## Calculated band gaps of crystals of two elements

What follows is a table of band gaps for 7 crystals of two elements, computed with FLEUR at the PBEsol level. The crystal structures used here had already been relaxed with HSE06 before these calculations were run. The mean atomic mass is included for reference and comes from the formula, not from the calculations.

```
crystal  structure  band gap (eV)  mean atomic mass (u)
SiSn        P6_3mc           0.31                 73.40
Cu2O         Pn-3m           0.47                 47.70
PbTe     rock salt           0.72                167.40
MgTe      P4_2/mnm           2.32                 75.95
MgS      rock salt           2.71                 28.18
HfO2        rutile           3.88                 70.16
PbF2      fluorite           4.31                 81.73
```

No clear trend connects the band gap with the mean atomic mass here. Of all entries, PbF2 has the largest band gap, at 4.31 eV, while SiSn has the smallest band gap, at 0.31 eV.